This table gives distance to the site's neighbours and change in volume per atom for 11 point defects in crystals that contain lithium. Calculations done in VASP at the PBE level.

```
crystal         crystal structure                                                              defect  mean distance to neighbours (Å)  change in volume (%)
LiC                          Immm  B-doped, −1.5% biaxial strain in the (100) plane, cell of 32 atoms                           1.3703                 0.448
Ba3Na2SrLi2H12              P-4m2                                          Mg-doped, cell of 40 atoms                           1.9340                 2.056
Li2TiWO6                       R3                                          Mo-doped, cell of 40 atoms                           1.9504                 0.023
NaLiNb2O6                      R3                                          Hf-doped, cell of 40 atoms                           2.0420                 1.164
LiScS2                       P3m1                                           N-doped, cell of 36 atoms                           2.0540                -3.856
Li2ZnSnO4                    C2/m                                                              25% Mg                           2.1551                 4.386
LiRhO2                      Fd-3m                                          Zn-doped, cell of 32 atoms                           2.1653                 1.617
Li2F                    CdI2 type                                           B-doped, cell of 27 atoms                           2.1959                 1.864
LiAg3                    P6_3/mmc                                                              25% Cu                           2.8663                -1.158
Na3Li3Bi2                   P-6m2                                                            11.1% Zn                           2.9609                 1.925
LiPt2                 cubic Laves                                          Mg-doped, cell of 24 atoms                           3.1327                 0.286
```

No clear link between distance to the site's neighbours and change in volume per atom in this table. For distance to the site's neighbours, Mg-doped LiPt2 is at the top with 3.1327 Å and B-doped LiC at the bottom with 1.3703 Å.